Calculations with PET-OMat-S in UPET were carried out for 10 aluminium-doped crystals. The table gives the resulting distance to the site's neighbours and change in volume per atom.

| crystal | crystal structure | defect | mean distance to neighbours (Å) | change in volume (%) |
|---|---|---|---|---|
| CdPb3Se4 | R-3m | Al-doped, cell of 32 atoms | 2.70 | -0.90 |
| SrMg2Sb2 | P-3m1 | Al-doped, cell of 30 atoms | 2.79 | -0.45 |
| IrSi | Pnma | Al-doped, cell of 32 atoms | 2.61 | 0.03 |
| ZnCd3Se4 | P-43m | Al-doped, cell of 32 atoms | 2.45 | 0.44 |
| CoRuSi | P-62m | Al-doped, cell of 27 atoms | 2.55 | 0.56 |
| Co | fcc | Al-doped, cell of 27 atoms | 2.54 | 0.66 |
| Si11Ge | P3m1 | Al-doped, cell of 48 atoms | 2.42 | 0.76 |
| Si2Ge | C2/m | Al-doped, cell of 24 atoms | 2.43 | 0.76 |
| Si2GeSn3N8 | C2 | Al-doped, cell of 28 atoms | 1.88 | 1.62 |
| Si3N4 | Fd-3m | Al-doped, cell of 28 atoms | 1.88 | 2.18 |

Crystals with a larger change in volume per atom tend to have a smaller distance to the site's neighbours, although the relation is not strict. One departure from the trend concerns Al-doped SrMg2Sb2 and Al-doped CdPb3Se4. With a change in volume per atom of -0.45 %, Al-doped SrMg2Sb2 lies above Al-doped CdPb3Se4 at -0.90 %, but its distance to the site's neighbours, 2.79 Å, is larger than that of Al-doped CdPb3Se4, 2.70 Å. Of the crystals in the table, Al-doped Si3N4 has the largest change in volume per atom at 2.18 %, and Al-doped CdPb3Se4 the smallest at -0.90 %.